Calculated elastic constant C44, density and elastic constant C11 for crystals that contain lithium

This entry collects elastic constant C44, density and elastic constant C11 of 12 crystals that contain lithium, each obtained with MACE-MPA-0 in MACE 0.3.16.

\begin{tabular}{lrrr}
\hline
crystal & C44 (GPa) & density (g/cm³) & C11 (GPa) \\
\hline
LiNi8 (I4/mmm) & 113.62 & 8.0 & 294.5 \\
NaLiLu2O4 (I-4m2) & 71.53 & 7.4 & 239.2 \\
Li2TaNbO6 (P4/m) & 65.66 & 5.4 & 223.2 \\
NaLiZrMoO6 (R3) & 48.58 & 4.3 & 165.7 \\
LiGaO2 (P4\_12\_12) & 46.72 & 3.8 & 122.6 \\
LiGaS2 (I-42d) & 35.34 & 2.8 & 68.1 \\
LiLu4AlS8 (F-43m) & 31.23 & 5.1 & 86.2 \\
Li2MnSnS4 (I-42m) & 21.96 & 3.0 & 57.9 \\
LiScO2 (P4\_12\_12) & 21.55 & 2.6 & 64.7 \\
LiAl7 (P-6m2) & 9.61 & 2.5 & 99.2 \\
LiInAg6O4 (R-3m) & 3.08 & 6.2 & 55.8 \\
LiInS2 (R3m) & 3.06 & 3.7 & 82.0 \\
\hline
\end{tabular}

Among these crystals, the highest elastic constant C44 belongs to LiNi8 and the lowest elastic constant C44 to LiInS2. As a rule, though not strictly, elastic constants C11 and elastic constants C44 rise together in this table. Compare LiAl7 with LiGaS2: the elastic constant C11 is 99.2 GPa against 68.1 GPa, while the elastic constant C44 is 9.61 GPa against 35.34 GPa, so the elastic constant C44 of LiAl7 is lower despite its higher elastic constant C11. LiInS2 is also an exception: its elastic constant C11 of 82.0 GPa is higher than the 57.9 GPa of Li2MnSnS4, yet its elastic constant C44 of 3.06 GPa is lower than that of Li2MnSnS4 (21.96 GPa).